### Table of band gaps for crystals that contain oxygen

The table lists the band gaps of 6 crystals that contain oxygen, calculated with OFR2 in VASP 6.6.1. These calculations use structures that had already been relaxed with HSE06. Note on the mass column: these values follow from the formulas and are not calculated results.

```
crystal    structure  band gap (eV)  mean atomic mass (u)
SrSnO3          Pnma            2.1                    51
Bi2SO2          Pnnm            1.0                    96
Bi2SeO2       I4/mmm            0.6                   106
BaCaTi2O6       Pmm2            2.4                    37
TiO2            Pbcn            2.8                    27
Ca2Ge3O8        C2/m            3.3                    33
```

There is a general trend in the table. When the mean atomic mass is higher, the band gap is in most cases smaller. Compare Ca2Ge3O8 with TiO2: the mean atomic mass is higher for Ca2Ge3O8 (33 u) than for TiO2 (27 u), while the band gap of Ca2Ge3O8 (3.3 eV) is larger than that of TiO2 (2.8 eV). This is an exception to the tendency. With 3.3 eV, the band gap of Ca2Ge3O8 is the largest in the table. The band gap of Bi2SeO2, 0.6 eV, is the smallest.